Below are the density, mean nearest-neighbour distance and band gap of 8 crystals of space group P-3m1 that contain oxygen. All values were calculated with r2SCAN in VASP.

| crystal | density (g/cm³) | mean nearest-neighbour distance (Å) | band gap (eV) |
|---|---|---|---|
| MgHg2O3 | 10.31 | 2.287 | 0.000 |
| Re2WO9 | 7.20 | 1.880 | 0.000 |
| Ba3HfTi2O9 | 6.91 | 2.167 | 2.589 |
| Sr3TaNb2O9 | 6.49 | 2.173 | 0.000 |
| Sr3HfTi2O9 | 5.99 | 2.125 | 2.677 |
| Ca3HfTi2O9 | 4.89 | 2.070 | 2.775 |
| Mg2GeO4 | 4.02 | 1.849 | 4.225 |
| ZrSiO4 | 2.26 | 1.744 | 4.328 |

The band gap decreases at every step in the series Ca3HfTi2O9 2.775 eV, Sr3HfTi2O9 2.677 eV, Ba3HfTi2O9 2.589 eV, where one element is replaced by the next one down its group. As a tendency, the band gap decreases as the density increases, so crystals with a higher density mostly show a smaller band gap. An exception is Ba3HfTi2O9, whose density of 6.91 g/cm³ is higher than that of Sr3TaNb2O9 (6.49 g/cm³), while its band gap, 2.589 eV, is larger than that of Sr3TaNb2O9, 0.000 eV.